**Values of elastic constant C12, elastic constant C11 and formation energy in crystals of four elements**

Calculations with r2SCAN in VASP supplied the elastic constant C12, elastic constant C11 and formation energy of the 16 crystals of four elements shown in the table.

| crystal | C12 (GPa) | C11 (GPa) | formation energy (eV/atom) |
|---|---|---|---|
| CsGeI2Br (P4/mmm) | 5.98 | 48 | -1.136 |
| MgHgPb2As4 (I-4) | 40.50 | 64 | -0.098 |
| AlCd2AgSe4 (I-42m) | 48.42 | 70 | -0.749 |
| MgHgSn2As4 (I-4) | 44.01 | 76 | -0.233 |
| ScCdPS (R3m) | 51.41 | 84 | -1.026 |
| GaHgSbSe (R3m) | 31.23 | 84 | -0.288 |
| In2AgAsSe2 (I-4m2) | 30.11 | 85 | -0.476 |
| In3AuP2Te2 (P-4m2) | 32.50 | 90 | -0.308 |
| In2CdSnP4 (I-42m) | 52.12 | 96 | -0.270 |
| Sr6SiGeO2 (P4/mmm) | 22.20 | 112 | -1.541 |
| Ca6AuSiN2 (Fm-3m) | 34.32 | 113 | -0.826 |
| Y2CuAgO4 (P-6m2) | 65.52 | 184 | -2.589 |
| Sc2AlInN4 (P-4m2) | 79.97 | 264 | -1.303 |
| MnCoRhGe (F-43m) | 161.53 | 264 | -0.444 |
| Ba2HfTiO6 (Fm-3m) | 103.76 | 326 | -3.601 |
| Al4Co2RhRu (I4/mmm) | 105.76 | 389 | -0.773 |

Where the elastic constant C11 is higher, the elastic constant C12 is usually higher too. One departure from the trend concerns Sr6SiGeO2 and AlCd2AgSe4. The elastic constant C11 is 112 GPa for Sr6SiGeO2 and 70 GPa for AlCd2AgSe4, while the elastic constant C12 is 22.20 GPa and 48.42 GPa respectively, so the elastic constant C12 of Sr6SiGeO2 is lower. The 3 crystals that contain aluminium have a mean elastic constant C11 of 241 GPa. For the others, the mean is 125 GPa.